## Crystals of space group P1 that contain oxygen: lattice parameter a and band gap

This table contains lattice parameter a and band gap of 7 crystals of space group P1 that contain oxygen. The values come from LDA calculations run in SIESTA 5.4.2.

| crystal | a (Å) | band gap (eV) |
|---|---|---|
| Nb2SbAsO8 | 5.13 | 1.69 |
| Ta2SbAsO8 | 5.13 | 2.29 |
| Al3GaPb2O8 | 5.09 | 3.58 |
| SnPb2O4 | 5.07 | 1.82 |
| NbWMo2O8 | 5.04 | 0.00 |
| V2SbAsO8 | 4.98 | 1.12 |
| Sc2TaNbO8 | 4.95 | 2.69 |

Within this set, lattice parameter a does not follow band gap in any clear way.